Comparison of crystals of space group P-4m2 by shear modulus, mean nearest-neighbour distance and Debye temperature

For 11 crystals of space group P-4m2, the shear modulus, mean nearest-neighbour distance and Debye temperature given below were calculated with PET-OMAD-S in UPET.

| crystal | shear modulus (GPa) | mean nearest-neighbour distance (Å) | elastic Debye temperature (K) |
|---|---|---|---|
| LuYPt2Sb2 | 52.85 | 2.8069 | 257.8 |
| MgCd3Te4 | 12.27 | 2.8028 | 157.1 |
| MgHgTe2 | 8.53 | 2.7954 | 125.4 |
| YScPt2Sb2 | 53.30 | 2.7659 | 278.8 |
| Na2InAgP2 | 18.28 | 2.7595 | 247.3 |
| Sc2NiPdSb2 | 53.75 | 2.6473 | 339.9 |
| Nb2Fe2SbAs | 79.34 | 2.4916 | 402.2 |
| Si3Sn | 35.39 | 2.4302 | 363.1 |
| ZnCuS2 | 17.51 | 2.2538 | 255.1 |
| GeSn4C3 | 48.45 | 2.2523 | 341.8 |
| B2SbAs | 83.11 | 2.1391 | 498.2 |

- Crystals with a larger mean nearest-neighbour distance tend to have a lower Debye temperature.
- Compared with ZnCuS2, Sc2NiPdSb2 has a larger mean nearest-neighbour distance (2.6473 Å against 2.2538 Å) but a higher Debye temperature (339.9 K against 255.1 K), contrary to the trend.
- LuYPt2Sb2 has the largest mean nearest-neighbour distance in the table, at 2.8069 Å, and B2SbAs the smallest, at 2.1391 Å.